Crystals of space group R-3m: minimum direct gaps

This table gives calculated values of the minimum direct gaps for 9 crystals of space group R-3m. The calculations were carried out with LDA in VASP. Before these calculations, the structures had been relaxed with PBEsol. While the other quantities were calculated, the mean atomic mass is obtained simply from the formula.

```
crystal	mean atomic mass (u)	minimum direct gap (eV)
NaScO2	24.99	4.627
SrCdF4	46.00	4.370
KLaS2	60.53	2.674
RbLaS2	72.12	2.622
ScAlN2	24.99	2.458
CsLaS2	83.98	2.401
Ti3Zn2O8	30.95	2.006
Li4NCl	12.87	1.951
Pb2TeS	143.51	0.370
```

The minimum direct gap ranges from 0.370 eV for Pb2TeS to 4.627 eV for NaScO2. Knowing the minimum direct gap of a crystal in this table does not allow a reliable guess at its mean atomic mass. The minimum direct gap decreases steadily along the series KLaS2 2.674 eV, RbLaS2 2.622 eV, CsLaS2 2.401 eV, in which one element is replaced by the next one down its group.